Minimum direct gap, volume per atom and effective hole mass of crystals of space group R3m

For 10 crystals of space group R3m the table gives minimum direct gap, volume per atom and effective hole mass. The numbers were calculated with r2SCAN, run in VASP.

| crystal | minimum direct gap (eV) | volume per atom (Å³) | hole mass (mₑ) |
|---|---|---|---|
| Mg5Te3Se2 | 2.4 | 30.56 | 0.56 |
| MgSc2O4 | 3.8 | 12.20 | 1.05 |
| Mg6CdTe4Se3 | 1.8 | 30.58 | 0.41 |
| GeSnTeS | 0.6 | 26.96 | 0.31 |
| CdPbSeS | 1.7 | 24.69 | 0.51 |
| AlCdSbS | 0.6 | 27.41 | 0.23 |
| Ga3InN4 | 0.9 | 12.45 | 0.40 |
| CaZn3O4 | 1.4 | 13.16 | 1.08 |
| AlTlAsP | 0.5 | 25.08 | 0.11 |
| Mg4Zn3O7 | 3.0 | 9.47 | 1.26 |

A larger minimum direct gap usually comes with a larger effective hole mass here, with some exceptions. Compare Mg5Te3Se2 and CaZn3O4. The minimum direct gap of Mg5Te3Se2 is larger (2.4 eV against 1.4 eV), but its effective hole mass is smaller (0.56 mₑ against 1.08 mₑ). The largest minimum direct gap belongs to MgSc2O4, at 3.8 eV, and the smallest minimum direct gap to AlTlAsP, at 0.5 eV. Whether all of these crystals can be made is not something these calculations show. Some exist only on paper so far.